# Calculated estimated Vickers hardness and bulk modulus of crystals of space group P3m1 that contain arsenic

The values of estimated Vickers hardness and bulk modulus in this table are calculated, not measured. They come from PET-OMat-S runs in UPET for 13 crystals of space group P3m1 that contain arsenic.

| crystal | estimated Vickers hardness (GPa) | bulk modulus (GPa) |
|---|---|---|
| B6Sb5As | 12.7 | 101.49 |
| AlBAs2 | 9.2 | 81.60 |
| AlGaBAs3 | 6.9 | 75.38 |
| Al6AsP5 | 6.8 | 78.79 |
| Ga2AsP | 6.3 | 66.47 |
| AlGa2As2P | 6.2 | 66.33 |
| GaAlAs2 | 5.9 | 63.13 |
| AlGa5As6 | 5.9 | 60.39 |
| Al2InAsP2 | 5.7 | 67.41 |
| Al4SbAs3 | 5.2 | 59.92 |
| AlIn2AsP2 | 4.8 | 60.39 |
| AlIn2As3 | 4.4 | 53.33 |
| AlInSbAs | 3.9 | 48.53 |

In this table, the estimated Vickers hardness tends to be higher where the bulk modulus is higher. Compare Al2InAsP2 with AlGa2As2P. The bulk modulus of Al2InAsP2 is higher, at 67.41 GPa versus 66.33 GPa. Its estimated Vickers hardness, at 5.7 GPa versus 6.2 GPa, is lower all the same. The 3 crystals that contain boron have a mean bulk modulus of 86.16 GPa. The others have a mean of 62.47 GPa. The bulk modulus is highest for B6Sb5As, with 101.49 GPa. It is lowest for AlInSbAs, with 48.53 GPa.